The table lists the band gap, mean nearest-neighbour distance and ionisation energy of 16 films with (11-20) faces, calculated with r2SCAN in the unnamed code.

```
crystal             crystal structure    film  band gap (eV)  mean nearest-neighbour distance (Å)  ionisation energy (eV)
AlGaAsN(11-20)                   P3m1   7.0 Å            1.3                                 2.00                    5.09
Ga3InSb2As2(11-20)               P3m1   8.6 Å            1.3                                 2.52                    5.10
InN(11-20)                   wurtzite   3.6 Å            1.3                                 2.05                    5.56
CaCuP(11-20)                 P6_3/mmc   6.0 Å            0.8                                 2.45                    4.21
MgCdSe2(11-20)                    R3m  10.8 Å            2.4                                 2.56                    6.19
Zn5Te4Se(11-20)                   R3m   8.5 Å            2.2                                 2.54                    5.54
In5P3N2(11-20)                    R3m   7.8 Å            0.9                                 2.28                    5.38
KHgAs(11-20)                 P6_3/mmc   6.8 Å            0.4                                 2.81                    4.03
NaBiO3(11-20)                     R-3   5.6 Å            1.4                                 2.08                    6.90
K2PtC2(11-20)                   P-3m1  12.7 Å            0.4                                 2.05                    2.45
MgZnO2(11-20)                     R3m   8.1 Å            2.3                                 1.92                    5.59
Sr2Au2AsP(11-20)                P-6m2   8.8 Å            0.7                                 2.66                    3.77
Al4GaAs4P(11-20)                  R3m   8.0 Å            1.5                                 2.40                    5.62
Hg5Te2S3(11-20)                   R3m   6.6 Å            1.3                                 2.56                    5.65
K4ZnP2(11-20)                    R-3m   5.6 Å            0.8                                 2.72                    1.95
NaCrS2(11-20)                    R-3m   5.3 Å            0.2                                 2.41                    4.10
```

On the whole, the ionisation energy and the band gap rose together: crystals whose ionisation energy was higher mostly also had a larger band gap. The trend was broken by Hg5Te2S3(11-20) and Zn5Te4Se(11-20): although the ionisation energy was higher for Hg5Te2S3(11-20) (5.65 eV) than for Zn5Te4Se(11-20) (5.54 eV), the band gap of Hg5Te2S3(11-20) was smaller, at 1.3 eV against 2.2 eV. With 2.4 eV, MgCdSe2(11-20) showed the largest band gap of all entries. At the other end, the band gap of NaCrS2(11-20) was 0.2 eV.